### Exercise: lattice parameter a and formation energy of crystals of space group P2/c that contain oxygen

This exercise uses calculated data for 10 crystals of space group P2/c that contain oxygen. The table gives lattice parameter a and formation energy, obtained with PBE in CP2K 2026.2. Note on the mass column: it comes from the formula alone, not from the calculations.

\begin{tabular}{lrrr}
\hline
crystal & mean atomic mass (u) & a (Å) & formation energy (eV/atom) \\
\hline
YTaO4 & 56 & 5.14 & -3.35 \\
LuTaO4 & 70 & 5.04 & -3.28 \\
ScTaO4 & 48 & 4.83 & -3.25 \\
ZrTiO4 & 34 & 5.52 & -3.21 \\
HfTi3O8 & 38 & 5.44 & -3.17 \\
ScNbO4 & 34 & 4.86 & -3.06 \\
HfSnO4 & 60 & 5.67 & -2.47 \\
TiWO4 & 49 & 4.72 & -2.42 \\
NbSnO4 & 46 & 5.05 & -2.00 \\
WGeO4 & 53 & 4.87 & -1.82 \\
\hline
\end{tabular}

The largest lattice parameter a in the table belongs to HfSnO4, at 5.67 Å. The smallest belongs to TiWO4, at 4.72 Å. Sorting by the formation energy does not put the lattice parameter a in any clear order. The two quantities appear unrelated here.